This screening covered 6 nitrogen-doped crystals. Their maximum atomic spin moment, change in volume per atom and distance to the site's neighbours were computed with PBE+D3(BJ) in the unnamed plane-wave code and are collected in the table.

| crystal | crystal structure | defect | max. spin moment of an atom (μB) | change in volume (%) | mean distance to neighbours (Å) |
|---|---|---|---|---|---|
| ScVSe2S2 | P3m1 | N-doped, cell of 24 atoms | 0.353 | -1.210 | 1.959 |
| VPtTe2Se2 | Pm | N-doped, cell of 24 atoms | 0.945 | -1.789 | 2.083 |
| CdSn2O3 | C2/m | N-doped, cell of 36 atoms | 0.115 | 1.263 | 2.174 |
| MgSnO2 | Cm | N-doped, cell of 32 atoms | 0.201 | -1.004 | 2.180 |
| SnS2 | CdI2 type | N-doped, +1.6% biaxial strain in the (0001) plane, cell of 27 atoms | 0.624 | -1.104 | 2.222 |
| SnSeS | P3m1 | N-doped, cell of 36 atoms | 0.585 | -1.699 | 2.240 |

Across the table, the change in volume per atom does not follow the distance to the site's neighbours in any obvious way. Although the distance to the site's neighbours of N-doped CdSn2O3 (2.174 Å) is close to that of N-doped MgSnO2 (2.180 Å), their change in volume per atom differs clearly, at 1.263 % and -1.004 %.